**Table of ionisation energy and mean nearest-neighbour distance for films with (010) faces that contain oxygen**

Below are 16 films with (010) faces that contain oxygen with their ionisation energy and mean nearest-neighbour distance, each calculated with PBEsol using VASP 6.6.1.

| crystal | crystal structure | film | ionisation energy (eV) | mean nearest-neighbour distance (Å) |
|---|---|---|---|---|
| SiO2(010) | Cc | 4.4 Å | 8.31 | 1.6344 |
| TiO2(010) | Pbca | 13.8 Å | 7.78 | 1.8670 |
| Li2NbSbO6(010) | Amm2 | 10.0 Å | 7.57 | 1.8924 |
| LiBO2(010) | P2_1/c | 4.4 Å | 7.46 | 1.4048 |
| HfSnO4(010) | Cmmm | 13.6 Å | 7.37 | 2.0166 |
| TaVO5(010) | P2_1/m | 3.7 Å | 6.90 | 1.7661 |
| HfWN2O2(010) | Pc | 15.1 Å | 6.60 | 1.9212 |
| Cs2BrClO6(010) | Cm | 12.8 Å | 6.50 | 1.8960 |
| ZrHfSeO3(010) | – | 10 Å, Se at the surface | 6.45 | 2.1990 |
| HfZn2SnO6(010) | P2_1/c | 5.4 Å | 6.34 | 1.9407 |
| MgZnO2(010) | Pmmn | 4.2 Å | 5.26 | 2.1069 |
| LiLa2TaO6(010) | P2_1/c | 5.8 Å | 5.19 | 1.9995 |
| MgSnO2(010) | P2_1/m | 5.3 Å | 4.52 | 2.0135 |
| HfO2(010) | P2_12_12 | 5.1 Å | 3.98 | 1.9617 |
| Y2O3(010) | Pccn | 18.2 Å | 3.87 | 2.1536 |
| CsRbCu2O4(010) | Amm2 | 5.1 Å | 2.96 | 2.0472 |

In most pairs of crystals, the one with the larger mean nearest-neighbour distance has the lower ionisation energy. Against the trend, the ionisation energy of ZrHfSeO3(010) is higher than that of HfO2(010), 6.45 eV against 3.98 eV, although its mean nearest-neighbour distance is larger, 2.1990 Å against 1.9617 Å. Another exception appears with HfZn2SnO6(010) and HfSnO4(010). Although HfSnO4(010) has the larger mean nearest-neighbour distance, 2.0166 Å compared with 1.9407 Å for HfZn2SnO6(010), its ionisation energy of 7.37 eV is higher than that of HfZn2SnO6(010), which is 6.34 eV. Of all entries, SiO2(010) has the highest ionisation energy (8.31 eV) and CsRbCu2O4(010) the lowest ionisation energy (2.96 eV).